### Calculated lattice parameter a, formation energy and density for a set of crystals of space group Pm-3m

For 8 crystals of space group Pm-3m, lattice parameter a, formation energy and density were calculated with TM in VASP and are tabulated below. The mean atomic mass requires no calculation beyond the formula.

```
crystal   mean atomic mass (u)  a (Å)  formation energy (eV/atom)  density (g/cm³)
Ge3PbTe4                 116.9   6.07                       -0.08            6.945
Hg3PbTe4                 164.9   6.14                       -0.09            9.476
Zn3PbTe4                 114.2   5.88                       -0.10            7.451
Cd3PbTe4                 131.9   6.13                       -0.28            7.617
Sn3PbTe4                 134.2   6.33                       -0.32            7.027
Ta3MoC4                   85.9   4.43                       -0.51           13.139
Y3ZnN                     69.2   4.75                       -0.85            5.370
Y3CdN                     78.6   4.80                       -0.93            5.888
```

Sn3PbTe4 has the largest lattice parameter a (6.33 Å), Ta3MoC4 the smallest (4.43 Å). Mean atomic mass and lattice parameter a tend to increase together across the table. Compared with Sn3PbTe4, Hg3PbTe4 has a higher mean atomic mass, 164.9 u against 134.2 u, but a smaller lattice parameter a, 6.14 Å against 6.33 Å.